Outward shift of the neighbours, defect formation energy and maximum shift of a host atom of point defects in crystals that contain oxygen: calculated values

The outward shift of the neighbours, defect formation energy and maximum shift of a host atom of 10 point defects in crystals that contain oxygen were obtained from MACE-MPA-0+D3(BJ) calculations performed with MACE and are collected in the table.

| crystal | crystal structure | defect | mean outward shift of neighbours (Å) | defect formation energy (eV) | max. shift of a host atom (Å) |
|---|---|---|---|---|---|
| Sr2ZrTiO6 | I4/m | Zr-on-Sr antisite, cell of 40 atoms | -0.148 | 1.67 | 0.717 |
| Mg2SiGeO6 | R3 | Mg vacancy (site 1 of 2), cell of 39 atoms | 0.065 | 7.60 | 0.192 |
| BaSrTi2O6 | P4mm | O vacancy (site 3 of 4), cell of 29 atoms | 0.149 | 5.23 | 0.181 |
| Si3GeO8 | Cmmm | Si vacancy (site 2 of 2), cell of 23 atoms | 0.088 | 13.89 | 0.113 |
| BaTiO3 | cubic perovskite | Ba vacancy, cell of 39 atoms | 0.038 | 8.43 | 0.071 |
| ZrHf3O8 | I-42m | Hf vacancy (site 2 of 2), cell of 47 atoms | 0.249 | 16.55 | 0.273 |
| MgZnO2 | P-4m2 | Zn vacancy, cell of 31 atoms | 0.153 | 4.69 | 0.162 |
| HfTi3O8 | C222 | Hf-on-Ti antisite (site 2 of 2), cell of 36 atoms | 0.078 | -1.38 | 0.091 |
| TiO2 | C2/m | O vacancy (site 2 of 4), cell of 35 atoms | 0.129 | 5.03 | 0.271 |
| ZrHfTi2O8 | Pm | Hf-on-Ti antisite (site 1 of 2), cell of 24 atoms | 0.078 | -1.21 | 0.417 |

The maximum shift of a host atom and the defect formation energy appear to be unrelated within this set. A pair with closely matching maximum shifts of a host atom is formed by the Hf vacancy in ZrHf3O8 (0.273 Å) and the O vacancy in TiO2 (0.271 Å). Their defect formation energies are nevertheless clearly apart, at 16.55 eV and 5.03 eV.